**Crystals that contain boron compared by estimated Vickers hardness, phonon-limited electron mobility at 300 K and elastic constant C33**

For 14 crystals that contain boron, estimated Vickers hardness, phonon-limited electron mobility at 300 K and elastic constant C33 were calculated with PBEsol, using Quantum ESPRESSO 7.5. The results are collected below. For the mobility, the bands were fitted to HSE06 in VASP, and the electron–phonon couplings come from a GGA in Quantum ESPRESSO.

| crystal | estimated Vickers hardness (GPa) | electron mobility at 300 K (cm²/(V s)) | C33 (GPa) |
|---|---|---|---|
| AlB2PN2 (P3m1) | 20.40 | 161 | 524.97 |
| GaBP2 (P-4m2) | 12.63 | 1198 | 227.70 |
| AlGa2BN4 (P-42m) | 21.14 | 883 | 333.00 |
| AlBSbP (P3m1) | 8.87 | 637 | 225.08 |
| AlBAs2 (R3m) | 9.04 | 385 | 227.80 |
| GaBP2 (P3m1) | 12.33 | 473 | 311.40 |
| AlBP2 (R3m) | 10.90 | 460 | 282.59 |
| InBSbP (P3m1) | 7.17 | 388 | 206.66 |
| BAs (wurtzite) | 19.58 | 550 | 375.24 |
| GaBPN (P3m1) | 18.00 | 1012 | 441.67 |
| InB2PN2 (I-4m2) | 17.83 | 260 | 380.65 |
| BN (wurtzite) | 58.73 | 2474 | 1047.20 |
| AlB2N3 (I-4m2) | 33.49 | 541 | 606.39 |
| B3PN2 (I-4m2) | 38.34 | 493 | 567.26 |

In general, the elastic constant C33 increases with the estimated Vickers hardness, though not in every case. AlGa2BN4 and GaBPN go against this. AlGa2BN4 has the higher estimated Vickers hardness (21.14 GPa against 18.00 GPa), yet its elastic constant C33, 333.00 GPa, is lower than that of GaBPN, 441.67 GPa. No crystal in the table exceeds the estimated Vickers hardness of BN, 58.73 GPa, and none falls below that of InBSbP, 7.17 GPa.